## Crystals that contain zinc, with calculated density, volume per atom, density of states near the Fermi level and band gap

The table below gives density, volume per atom, density of states near the Fermi level and band gap for 7 crystals that contain zinc, calculated with AM05 using SIESTA.

```
crystal     structure  density (g/cm³)  volume per atom (Å³)  DOS within 0.2 eV of the Fermi level (states/eV per atom)  band gap (eV)
MgZn2Hg2O5       C2/m            9.144                  11.6                                                        0.1           0.00
LaZnSn           Ima2            7.147                  25.0                                                        0.6           0.00
ZnCdSn2O4      P4/mmm            7.118                  14.0                                                        0.2           0.00
Zn2C             Pnnm            6.512                  12.1                                                        0.1           0.00
TiZn          WC type            6.281                  15.0                                                        0.6           0.00
TiZn             R-3m            6.231                  15.1                                                        0.7           0.00
NaZn        CsCl type            3.345                  21.9                                                        0.4           0.00
```

Of the crystals listed, LaZnSn has the largest volume per atom (25.0 Å³) and MgZn2Hg2O5 the smallest (11.6 Å³). Across the table, a higher density of states near the Fermi level tends to go with a larger volume per atom. Compare TiZn (WC type) with NaZn. Although TiZn (WC type) has the higher density of states near the Fermi level (0.6 states/eV per atom, against 0.4 states/eV per atom), its volume per atom of 15.0 Å³ is smaller than the 21.9 Å³ of NaZn.